## The Grüneisen parameter and lattice parameter a of crystals with the half-Heusler structure that contain antimony

Here I collect 6 crystals with the half-Heusler structure that contain antimony and give their Grüneisen parameter and lattice parameter a, each calculated with PBEsol using Quantum ESPRESSO 7.5.

```
crystal	Grüneisen parameter at 300 K	a (Å)
CdAgSb	2.10	6.55
MgPtSb	1.80	6.27
MgPdSb	1.77	6.27
MgNiSb	1.69	6.01
YNiSb	1.68	6.27
ScNiSb	1.60	6.03
```

On the whole, the Grüneisen parameter is larger where the lattice parameter a is larger, though not in every case. Compare YNiSb with MgNiSb. Although YNiSb has the larger lattice parameter a, 6.27 Å against 6.01 Å, its Grüneisen parameter of 1.68 is smaller than that of MgNiSb, 1.69.